**Films that contain tin, calculated work function and density of states near the Fermi level**

Work function and density of states near the Fermi level were calculated for 7 films that contain tin with LDA in CP2K and are collected below. Input structures: relaxed with r2SCAN.

| crystal | crystal structure | film | work function (eV) | DOS within 0.2 eV of the Fermi level (states/eV per atom) |
|---|---|---|---|---|
| Cu2SnTe3(100) | Imm2 | 6.5 Å | 4.997 | 0.432 |
| NiAg2Sn(100) | P4/nmm | 6.3 Å | 4.813 | 0.638 |
| Cu3Sn(0001) | P6_3/mmc | 4.2 Å | 4.761 | 0.501 |
| Ni3Ag2Sn2(010) | Cm | 6.0 Å | 4.733 | 0.738 |
| SiSn2Pb(010) | P2_1/m | 8.9 Å | 4.656 | 0.376 |
| Si3Ge3Sn2C2(11-20) | R3m | 7.5 Å | 4.522 | 0.273 |
| CuAgSn(001) | I4/mmm | 6.3 Å | 4.455 | 0.222 |

Where the density of states near the Fermi level is higher, the work function is mostly larger too. Ni3Ag2Sn2(010) and Cu2SnTe3(100) go against the trend. Density of states near the Fermi level: 0.738 states/eV per atom and 0.432 states/eV per atom. Work function: 4.733 eV and 4.997 eV, so the work function of Ni3Ag2Sn2(010) is smaller.